## Table of band gap, birefringence and refractive index for crystals that contain lanthanum

This table gives band gap, birefringence and refractive index for 6 crystals that contain lanthanum. None of these values are measured. They come from LDA calculations carried out in Quantum ESPRESSO. Before these calculations, the structures were relaxed with a different method, PBEsol. Unlike the other columns, the mean atomic mass follows from the chemical formula and needs no calculation.

| crystal | structure | band gap (eV) | mean atomic mass (u) | birefringence, extraordinary less ordinary index | long-wavelength refractive index |
|---|---|---|---|---|---|
| La2SeO2 | P-3m1 | 2.27 | 77.76 | 0.019 | 2.39 |
| RbLaO2 | R-3m | 3.28 | 64.09 | -0.159 | 1.96 |
| La2O3 | P-3m1 | 3.75 | 65.16 | -0.015 | 2.20 |
| LaYO3 | P3m1 | 3.97 | 55.16 | -0.038 | 2.17 |
| LaCl3 | P6_3/m | 3.99 | 61.31 | 0.091 | 1.99 |
| Cs2NaLaCl6 | Fm-3m | 4.98 | 64.04 | 0.000 | 1.68 |

The band gap is largest for Cs2NaLaCl6 (4.98 eV) and smallest for La2SeO2 (2.27 eV). Crystals with a larger band gap mostly have a lower mean atomic mass, though this is a tendency and not a strict rule. Compare Cs2NaLaCl6 with LaYO3. Although Cs2NaLaCl6 has the larger band gap (4.98 eV versus 3.97 eV), its mean atomic mass of 64.04 u is higher than the 55.16 u of LaYO3.